# Computed elastic constant C12, formation energy and elastic constant C11 for a set of crystals that contain nickel

For 9 crystals that contain nickel, the elastic constant C12, formation energy and elastic constant C11 were calculated with PET-OMat-S. The program used was UPET. The table below shows the results.

| crystal | structure | C12 (GPa) | formation energy (eV/atom) | C11 (GPa) |
|---|---|---|---|---|
| Ni2Pd2SiGe | P-6m2 | 369.5 | −0.30 | 74.32 |
| Fe5NiTe6 | P-3m1 | 3.1 | 0.04 | 83.49 |
| Ni3Au5 | P4mm | 140.7 | 0.05 | 166.30 |
| CoNi3N | R3m | 196.5 | 0.22 | 178.89 |
| InCo2Ni | I4/mmm | 153.6 | 0.15 | 195.77 |
| Mn4Al5Ni | P4/mmm | 62.5 | −0.37 | 283.94 |
| CoNi2Cu | P-6m2 | 142.2 | 0.02 | 304.30 |
| MnFe6NiPt2 | P4mm | 55.7 | −0.05 | 305.01 |
| FeNi2Pt | P-3m1 | 151.8 | −0.03 | 314.71 |

There is no clear trend linking the formation energy to the elastic constant C12 in this set of crystals.